### Change in volume per atom and distance to the site's neighbours, computed for zirconium-doped crystals

Unnamed-code calculations with PBEsol supplied the change in volume per atom and distance to the site's neighbours of the 8 zirconium-doped crystals tabulated below.

| crystal | crystal structure | defect | change in volume (%) | mean distance to neighbours (Å) |
|---|---|---|---|---|
| Sc5Si3 | P6_3/mcm | Zr-doped, cell of 48 atoms | 0.0 | 2.82 |
| W | bcc | Zr-doped, cell of 32 atoms | 0.8 | 2.78 |
| Rh | fcc | Zr-doped, cell of 27 atoms | 1.6 | 2.69 |
| TiB2 | P6/mmm | Zr-doped, cell of 54 atoms | 1.3 | 2.41 |
| Nb2C | CdI2 type | Zr-doped, cell of 27 atoms | 0.9 | 2.26 |
| La2ScInO6 | P2_1/c | Zr-doped, cell of 40 atoms | 0.3 | 2.10 |
| Li2TaNbO6 | R3 | Zr-doped, cell of 40 atoms | 1.2 | 2.08 |
| SrSnO3 | Pnma | Zr-doped, cell of 40 atoms | 0.4 | 2.08 |

A mean distance to the site's neighbours of 2.09 Å holds for the 3 crystals that contain oxygen. For the remaining crystals it is 2.59 Å. In this set, the distance to the site's neighbours does not follow the change in volume per atom in any recognizable way.